The table below lists the outward shift of the neighbours and maximum shift of a host atom of 8 point defects in crystals that contain cadmium, which I calculated with MACE-MPA-0 in MACE.

```
crystal      crystal structure                                                       defect  mean outward shift of neighbours (Å)  max. shift of a host atom (Å)
Cd5SeS4                    R3m             Se-on-S antisite (site 2 of 4), cell of 30 atoms                                   0.1                          0.086
Zn3CdO4                     Cm                   Cd vacancy (site 2 of 2), cell of 31 atoms                                   0.1                          0.172
MgCd5Se3S3                P3m1            Se-on-Cd antisite (site 4 of 5), cell of 36 atoms                                   0.1                          0.170
Cd2TeSe                   P3m1                   Se vacancy (site 3 of 3), cell of 35 atoms                                   0.0                          0.964
CdS                     P6_3mc                   Cd vacancy (site 1 of 2), cell of 31 atoms                                  -0.1                          0.174
Mg2Cd2Te3Se               Pmmm  Se-on-Te antisite (next to 2 Cd and 4 Mg), cell of 32 atoms                                  -0.2                          0.509
CdSnO3                    C2/m          O vacancy (next to 1 Cd and 2 Sn), cell of 29 atoms                                  -0.2                          0.980
Zn3Cd3SeS5                P3m1                   Zn vacancy (site 3 of 3), cell of 35 atoms                                   0.1                          0.134
```

Looking at the maximum shifts of a host atom and outward shifts of the neighbours together, a larger maximum shift of a host atom is mostly accompanied by a smaller outward shift of the neighbours. The tendency does not hold for the Se vacancy in Cd2TeSe and the Cd vacancy in CdS. The maximum shift of a host atom of the Se vacancy in Cd2TeSe is larger (0.964 Å, against 0.174 Å for the Cd vacancy in CdS). Its outward shift of the neighbours is larger (0.0 Å, against -0.1 Å). Separating the 4 crystals that contain sulfur from the rest gives mean maximum shifts of a host atom of 0.141 Å and 0.656 Å, respectively.